Computed degree of spin polarisation near the Fermi level and net spin moment per atom for crystals that contain ruthenium

Calculated values, vdW-DF-C09 in SIESTA: degree of spin polarisation near the Fermi level and net spin moment per atom for 6 crystals that contain ruthenium, one row per crystal. I used structures relaxed beforehand with PBEsol. Unlike the other columns, the mean atomic mass is not computed but read off the formula.

```
crystal,structure,mean atomic mass (u),degree of spin polarisation (%),net moment per atom (μB)
GaRu3,Fm-3m,93.23,13.35,0.314
Sr2RuSnO6,I4/m,49.10,98.37,0.197
SrCaRu2O6,I-42m,42.58,12.40,0.236
AlRuBi2O6,R-3,64.20,80.76,0.099
FeRuSb2O6,R3,49.64,29.34,0.379
Ni2Cu2Ru,I4/mmm,69.11,45.09,0.220
```

I see a tendency for the net spin moment per atom to be smaller where the degree of spin polarisation near the Fermi level is higher. FeRuSb2O6 and SrCaRu2O6 do not fit the trend: degree of spin polarisation near the Fermi level 29.34 % against 12.40 %, yet net spin moment per atom 0.379 μB against 0.236 μB, so the net spin moment per atom of FeRuSb2O6 is larger. Of all rows, Sr2RuSnO6 shows the highest degree of spin polarisation near the Fermi level, at 98.37 %. The lowest degree of spin polarisation near the Fermi level belongs to SrCaRu2O6, at 12.40 %.